Computed defect formation energy and density of states near the Fermi level for tellurium vacancies in crystals that contain sulfur

For 6 tellurium vacancies in crystals that contain sulfur, the defect formation energy and density of states near the Fermi level were calculated with PBE+D3(BJ), using VASP 6.6.1. The results are given in the following table.

```
crystal     crystal structure                                       defect  defect formation energy (eV)  DOS within 0.4 eV of the Fermi level (states/eV per atom)
TiMo3Te4S4               P3m1   Te vacancy (site 1 of 4), cell of 35 atoms                         0.914                                                       0.31
Zr2TeSeS2                P3m1                 Te vacancy, cell of 23 atoms                         1.555                                                       0.46
TaMo3Te2S6              P-6m2                 Te vacancy, cell of 35 atoms                         1.717                                                       0.25
TaWTeS3                  P3m1                 Te vacancy, cell of 23 atoms                         2.222                                                       0.41
VMoTe2S2                 P3m1  Te vacancy (next to 3 Mo), cell of 23 atoms                         2.380                                                       0.46
Hf2TeS3                  P3m1                 Te vacancy, cell of 23 atoms                         2.867                                                       0.34
```

No clear relation between the defect formation energy and the density of states near the Fermi level was evident in this table. Of the crystals in the table, the Te vacancy in Hf2TeS3 had the highest defect formation energy, at 2.867 eV, and the Te vacancy in TiMo3Te4S4 the lowest, at 0.914 eV.

Defect energies were computed for the neutral state, taking the pure elements as the reference for atoms added or removed.